### Table: density, electronic permittivity and birefringence for crystals that contain calcium

For 13 crystals that contain calcium I calculated the density, electronic permittivity and birefringence with r2SCAN, using the unnamed code, and the following table sets out the results.

| crystal | density (g/cm³) | electronic relative permittivity | birefringence, extraordinary less ordinary index |
|---|---|---|---|
| CaSiF6 (Fm-3m) | 2.5 | 1.78 | 0.0000 |
| CaTe (rock salt) | 4.3 | 5.88 | 0.0000 |
| CaClF (P6_3/mmc) | 2.9 | 2.79 | -0.0159 |
| Ca2AlAgS4 (I-42m) | 2.7 | 4.25 | -0.0739 |
| Ca2SiO4 (I4/mmm) | 3.9 | 3.50 | 0.0051 |
| CaSb2O6 (P-31m) | 5.2 | 3.36 | -0.1791 |
| CaLiF3 (cubic perovskite) | 3.4 | 2.32 | 0.0000 |
| CaPbO3 (R-3) | 6.8 | 4.45 | -0.1847 |
| CaLiMg3B3N6 (R-3m) | 2.6 | 4.28 | 0.0950 |
| SrCaTi2O6 (R3) | 4.2 | 4.34 | -0.2174 |
| CaF2 (P-62m) | 3.6 | 2.35 | -0.0144 |
| CaTiO3 (R-3) | 3.7 | 4.36 | -0.2254 |
| CaTiF6 (Fm-3m) | 2.4 | 2.05 | 0.0000 |

- If I compare two crystals from the table, the one with the higher electronic permittivity more often than not has the higher density.
- I would point to CaLiMg3B3N6 and CaF2 as a case that goes against this. Although CaLiMg3B3N6 has the higher electronic permittivity (4.28, compared with 2.35), its density (2.6 g/cm³) is lower than that of CaF2 (3.6 g/cm³).
- I find the highest density for CaPbO3, at 6.8 g/cm³, and the lowest for CaTiF6, at 2.4 g/cm³.

I should add that calculations of this kind cannot show whether every crystal here can be made. Some exist only on paper.